Volume per atom, formation energy and effective electron mass of crystals that contain cadmium from calculation

I ran PBEsol+D3 calculations in SIESTA for 13 crystals that contain cadmium, and the table gives the volume per atom, formation energy and effective electron mass that came out of them.

| crystal | structure | volume per atom (Å³) | formation energy (eV/atom) | electron mass (mₑ) |
|---|---|---|---|---|
| MgZn2CdO4 | Ima2 | 13.25 | -1.764 | 0.2 |
| MgCdCl4 | P2/m | 22.69 | -1.651 | 0.4 |
| Cd6SeS5 | P31m | 24.72 | -0.691 | 0.1 |
| ZnCdSn2O6 | R3 | 12.01 | -1.597 | 0.2 |
| Cd4Te3S | Pmm2 | 30.82 | -0.356 | 0.1 |
| MgCdCl4 | C2/m | 22.62 | -1.652 | 0.4 |
| CdPbI4 | P3m1 | 36.67 | -1.029 | 0.4 |
| ZnCd4HgTe6 | Pm | 32.53 | -0.216 | 0.1 |
| MgZn2CdO4 | P1 | 13.26 | -1.765 | 0.2 |
| ZnCd3SeS3 | R3m | 23.20 | -0.718 | 0.1 |
| K3CdH5 | I4/mcm | 17.53 | -0.314 | 0.5 |
| Mg4CdSe4S | Imm2 | 25.54 | -1.142 | 0.2 |
| Mg2Zn3CdO6 | P3m1 | 9.97 | -1.946 | 0.2 |

The formation energy ranges from -1.946 eV/atom for Mg2Zn3CdO6 to -0.216 eV/atom for ZnCd4HgTe6. A higher formation energy usually goes with a larger volume per atom here. K3CdH5 and Mg4CdSe4S go against this: with -0.314 eV/atom against -1.142 eV/atom, K3CdH5 has the higher formation energy, while its volume per atom (17.53 Å³) is smaller than that of Mg4CdSe4S (25.54 Å³). Of the crystals in the table, 6 contain magnesium. Their mean formation energy is -1.653 eV/atom, while the others average -0.703 eV/atom.